### Table of band gap and Poisson's ratio for crystals that contain gallium

For 8 crystals that contain gallium, we worked out the band gap and Poisson's ratio. The method was LDA, and the program was CP2K. The table shows the values.

\begin{tabular}{lrrr}
\hline
crystal & structure & band gap (eV) & Poisson's ratio \\
\hline
Ga3SbAs2 & P3m1 & 0.0 & 0.2543 \\
GaIn2As2P & I-4m2 & 0.0 & 0.2794 \\
GaTlGe2Te2 & R3m & 0.0 & 0.2462 \\
Ga3InSb4 & P-43m & 0.0 & 0.2644 \\
GaTlTeSe & R3m & 0.0 & 0.2659 \\
Al2GaInSb4 & Pm & 0.3 & 0.2687 \\
AlGa4Sb5 & Imm2 & 0.4 & 0.2473 \\
Al3GaSb4 & Pm & 0.6 & 0.2610 \\
\hline
\end{tabular}

We see no clear link between the Poisson's ratio and the band gap here. GaTlGe2Te2 and AlGa4Sb5 have almost the same Poisson's ratio, 0.2462 and 0.2473. But their band gap is clearly different: 0.0 eV for GaTlGe2Te2 and 0.4 eV for AlGa4Sb5. Of all the crystals, GaIn2As2P has the highest Poisson's ratio (0.2794). GaTlGe2Te2 has the lowest Poisson's ratio (0.2462).

These results say nothing about whether the crystals can be made. Some of them exist only on paper.